## Calculated density, formation energy, band gap and mean nearest-neighbour distance of crystals of space group P3m1 that contain nitrogen

For each of 6 crystals of space group P3m1 that contain nitrogen, the density, formation energy, band gap and mean nearest-neighbour distance were calculated using LDA as implemented in GPAW, and the results are collected in the following table.

<table>
<tr><th>crystal</th><th>density (g/cm³)</th><th>formation energy (eV/atom)</th><th>band gap (eV)</th><th>mean nearest-neighbour distance (Å)</th></tr>
<tr><td>Al2PN</td><td>2.80</td><td>-0.806</td><td>0.0</td><td>2.01</td></tr>
<tr><td>Al2GaInN4</td><td>5.22</td><td>-0.998</td><td>1.2</td><td>1.92</td></tr>
<tr><td>Ga2PN</td><td>4.94</td><td>-0.275</td><td>0.0</td><td>2.07</td></tr>
<tr><td>B2PN</td><td>3.25</td><td>-0.419</td><td>0.0</td><td>1.68</td></tr>
<tr><td>In2PN</td><td>5.85</td><td>-0.016</td><td>0.0</td><td>2.24</td></tr>
<tr><td>AlIn5PN5</td><td>6.28</td><td>-0.274</td><td>0.0</td><td>2.10</td></tr>
</table>

Across the table, the mean nearest-neighbour distance is largest for In2PN (2.24 Å) and smallest for B2PN (1.68 Å). There is a broad tendency for the mean nearest-neighbour distance to increase with the formation energy: entries with a higher formation energy mostly show a larger mean nearest-neighbour distance. B2PN and Al2PN provide a counterexample. The formation energy of B2PN is higher (-0.419 eV/atom against -0.806 eV/atom), but the mean nearest-neighbour distance of B2PN is smaller (1.68 Å against 2.01 Å).

With LDA, calculated band gaps typically fall below measured ones.